Minimum direct gaps of crystals that contain tin

This memo covers 10 crystals that contain tin. Their minimum direct gaps come from HSE06@PBE calculations run in GPAW and are given in the table that follows. Before these calculations, all structures had been relaxed with PBE+D3(BJ). The mean atomic mass is listed for reference only. It is taken from the formula and was not calculated.

| crystal | structure | minimum direct gap (eV) | mean atomic mass (u) |
|---|---|---|---|
| ZnCd2SnO4 | Amm2 | 2.16 | 59 |
| ZrHfSn2S8 | Pm | 2.13 | 64 |
| GeSnSe2S2 | Pm | 0.96 | 69 |
| ZnSnS3 | P3m1 | 1.95 | 56 |
| HfSn2S6 | R-3 | 1.89 | 68 |
| Pt2SnS6 | P-31m | 1.61 | 78 |
| ZrHfSn2S8 | P3m1 | 2.57 | 64 |
| PtSnSe2S2 | P2/m | 1.08 | 89 |
| MgSn5O6 | Cm | 1.85 | 59 |
| SnPbAsP | R3m | 1.08 | 108 |

The table shows an inverse tendency between mean atomic mass and minimum direct gap. A higher mean atomic mass mostly comes with a smaller minimum direct gap. ZrHfSn2S8 (P3m1) and ZnSnS3 go against this tendency. The mean atomic mass of ZrHfSn2S8 (P3m1) (64 u) is higher than that of ZnSnS3 (56 u), yet its minimum direct gap (2.57 eV) is larger than the minimum direct gap of ZnSnS3 (1.95 eV).